Calculated lattice parameter c, maximum zone-centre phonon frequency without LO shift and minimum optical phonon frequency for crystals of space group Immm that contain selenium

The lattice parameter c, maximum zone-centre phonon frequency without LO shift and minimum optical phonon frequency of 7 crystals of space group Immm that contain selenium, calculated at the PBE level with the unnamed code, are listed in the table.

| crystal | c (Å) | max. phonon at Γ, no LO shift (cm⁻¹) | min. optical phonon at Γ (cm⁻¹) |
|---|---|---|---|
| Ge3Se2S | 11.85 | 177.08 | -121.10 |
| ZnPb2TeSe2 | 12.92 | 121.98 | -74.30 |
| Li2PdSe2 | 11.72 | 408.69 | 18.35 |
| MgPb2TeSe2 | 13.05 | 168.29 | 24.60 |
| Sn3Se2S | 12.70 | 163.04 | -78.35 |
| HgPb2TeSe2 | 13.15 | 109.75 | 16.89 |
| CdPb2TeSe2 | 13.08 | 116.12 | 26.43 |

As a general tendency, crystals whose maximum zone-centre phonon frequency without LO shift is higher have a smaller lattice parameter c. One counterexample is found in MgPb2TeSe2, whose maximum zone-centre phonon frequency without LO shift is higher than that of ZnPb2TeSe2 (168.29 cm⁻¹ against 121.98 cm⁻¹) while its lattice parameter c is larger (13.05 Å against 12.92 Å). For the 4 crystals that contain lead, the lattice parameter c averages 13.05 Å, against 12.09 Å for all other entries.

The occurrence of negative values among the tabulated phonon frequencies corresponds to imaginary modes, from which it is concluded that the structure is not stable in this form.